A table of volume per atom, Young's modulus and density for crystals of space group C2 that contain oxygen

Using UPET at the PET-OMat-S level, the volume per atom, Young's modulus and density were worked out for 11 crystals of space group C2 that contain oxygen, as the table shows.

```
crystal       volume per atom (Å³)  Young's modulus (GPa)  density (g/cm³)
Li8V2SbAsO12                   9.4                 124.47             4.03
Li2AlInW4O16                  11.4                 156.58             6.97
Mg2WMoO8                      13.4                  76.41             4.70
V2MnCdO7                      14.2                  69.17             4.07
Nb2ZnCdO7                     15.2                  55.69             4.73
Si3GeO8                       15.3                  60.38             2.57
SiO2                          17.5                  58.60             1.90
HfSiGe2O8                     17.9                  34.30             3.70
Ti3GeO8                       24.0                  54.25             1.99
Zr2HfO6                       25.3                  26.04             3.33
Hf3GeO8                       27.9                  44.57             3.65
```

At one end of the range was Li2AlInW4O16, with a Young's modulus of 156.58 GPa. At the other was Zr2HfO6, with 26.04 GPa. Where the volume per atom was larger, the Young's modulus was usually lower. A counterexample came from Li2AlInW4O16 and Li8V2SbAsO12: with 11.4 Å³ the volume per atom of Li2AlInW4O16 was larger than the 9.4 Å³ of Li8V2SbAsO12, but its Young's modulus of 156.58 GPa was higher than 124.47 GPa.